Distance to the site's neighbours and substitution energy of point defects in crystals that contain selenium

This table records the distance to the site's neighbours and substitution energy obtained for 11 point defects in crystals that contain selenium. All values were calculated with PBEsol in VASP.

```
crystal     crystal structure                            defect  mean distance to neighbours (Å)  substitution energy (eV)
BeSe              zinc blende         P-doped, cell of 54 atoms                            2.130                       2.3
Cd3Se2S                    R3        As-doped, cell of 24 atoms                            2.582                       2.2
Cd3TeSe2                 P2_1        Sb-doped, cell of 24 atoms                            2.732                       2.0
ZnCd3TeSe3               P3m1        Bi-doped, cell of 32 atoms                            2.716                       1.8
Al2SeS                      –  I-doped, sheet, cell of 36 atoms                            2.758                       1.5
Zn6TeSeS4                P3m1        Bi-doped, cell of 48 atoms                            2.614                       1.4
FeSe2                    Pnnm        Mn-doped, cell of 24 atoms                            2.358                       0.2
CdSe              zinc blende        Zn-doped, cell of 32 atoms                            2.464                      −0.1
CdHg5SeS5                P3m1        Br-doped, cell of 36 atoms                            2.977                      −0.2
Zn2TeSe                    P2         S-doped, cell of 24 atoms                            2.394                      −0.7
TiSn3SeS7                  Cm        Al-doped, cell of 24 atoms                            2.432                      −0.9
```

No clear relation between distance to the site's neighbours and substitution energy was seen in this table. At 2.977 Å, Br-doped CdHg5SeS5 showed the largest distance to the site's neighbours of the table. P-doped BeSe showed the smallest distance to the site's neighbours, at 2.130 Å. The pure elements served as the reservoir for exchanged atoms, and the defects were neutral.